What this table holds is the minimum optical phonon frequency, density, volume per atom and elastic constant C33 of 10 crystals of space group R3m that contain tungsten. None of it is measured: every value comes from PET-OMat-S calculations run in UPET.

| crystal | min. optical phonon at Γ (cm⁻¹) | density (g/cm³) | volume per atom (Å³) | C33 (GPa) |
|---|---|---|---|---|
| Nb4W3 | 22.3 | 12.3 | 17.9 | 288.8 |
| W3Mo4 | 30.1 | 13.5 | 16.4 | 483.5 |
| Ta3V8W | 88.7 | 10.5 | 14.9 | 276.4 |
| CoNiPdWSi8 | 60.6 | 6.0 | 14.5 | 250.9 |
| TaWSiC | 127.4 | 12.3 | 13.6 | 292.2 |
| Ta3Co7W3 | 66.4 | 14.6 | 13.2 | 439.5 |
| ZrWMoC2 | 108.4 | 10.2 | 12.9 | 374.2 |
| Zr2W2C3 | 60.3 | 10.8 | 12.8 | 419.7 |
| HfWMoC2 | 93.2 | 12.6 | 12.7 | 400.6 |
| TiWMoC2 | 108.0 | 9.9 | 11.8 | 384.8 |

The density and the elastic constant C33 go the same way on the whole, in that the higher the one, the higher the other, as a rule rather than without fail. The tendency does not hold for every pair. Nb4W3 has the higher density (12.3 g/cm³ against 9.9 g/cm³ for TiWMoC2), yet its elastic constant C33 of 288.8 GPa is lower than that of TiWMoC2, at 384.8 GPa.

Keep in mind that the calculations say nothing about whether each crystal can be made, and some of these exist only on paper.